# Computed mean nearest-neighbour distance and Poisson's ratio of crystals of space group P-43m

All 11 crystals of space group P-43m in the table were run through the unnamed plane-wave code with r2SCAN to obtain their mean nearest-neighbour distance and Poisson's ratio.

| crystal | mean nearest-neighbour distance (Å) | Poisson's ratio |
|---|---|---|
| B4PN3 | 1.665 | 0.1403 |
| Cu4SO | 1.887 | 0.4870 |
| ScAl3N4 | 1.933 | 0.2978 |
| Cu4BrCl3 | 2.336 | 0.4136 |
| Li3NbS4 | 2.369 | 0.2504 |
| FeCu3Se4 | 2.384 | 0.2821 |
| Ge3As4 | 2.472 | 0.2355 |
| Li4Zn4As3P | 2.514 | 0.1904 |
| ZnHg3Se4 | 2.548 | 0.3623 |
| Ag4Br3Cl | 2.638 | 0.4702 |
| In4Sb3P | 2.697 | 0.2873 |

Looking down the mean nearest-neighbour distance column, the values run from 1.665 Å for B4PN3 to 2.697 Å for In4Sb3P. For this set, mean nearest-neighbour distance shows no obvious dependence on Poisson's ratio.